This table collects calculated minimum direct gaps for 11 crystals of space group C222_1, obtained with r2SCAN in GPAW. Unlike the other columns, the mean atomic mass comes directly from the formula, not from the calculations.

```
crystal   mean atomic mass (u)  minimum direct gap (eV)
SnPbF4                    67.0                    3.524
CsCuBr3                   87.2                    0.468
K4ZnAs2                   53.1                    1.334
K4ZnBi2                   91.4                    0.914
Zn2CdTe3                 104.3                    1.549
SnO2                      50.2                    2.947
K4ZnP2                    40.5                    1.610
SiGeO4                    27.5                    5.192
K4ZnSb2                   66.5                    1.470
AlPO4                     20.3                    6.361
GeO2                      34.9                    4.215
```

The largest minimum direct gap in the table belongs to AlPO4 (6.361 eV), the smallest to CsCuBr3 (0.468 eV). In this table, the minimum direct gap tends to fall as the mean atomic mass rises. Compare SnPbF4 and K4ZnAs2: the mean atomic mass is 67.0 u for SnPbF4 and 53.1 u for K4ZnAs2, yet the minimum direct gap of SnPbF4, 3.524 eV, is larger than that of K4ZnAs2, 1.334 eV. The tendency also fails for Zn2CdTe3 relative to CsCuBr3: despite a higher mean atomic mass (104.3 u against 87.2 u), Zn2CdTe3 shows a larger minimum direct gap, namely 1.549 eV against 0.468 eV. Down one group, with everything else unchanged, the minimum direct gap changes direction along the way: K4ZnP2 1.610 eV, K4ZnAs2 1.334 eV, K4ZnSb2 1.470 eV, K4ZnBi2 0.914 eV.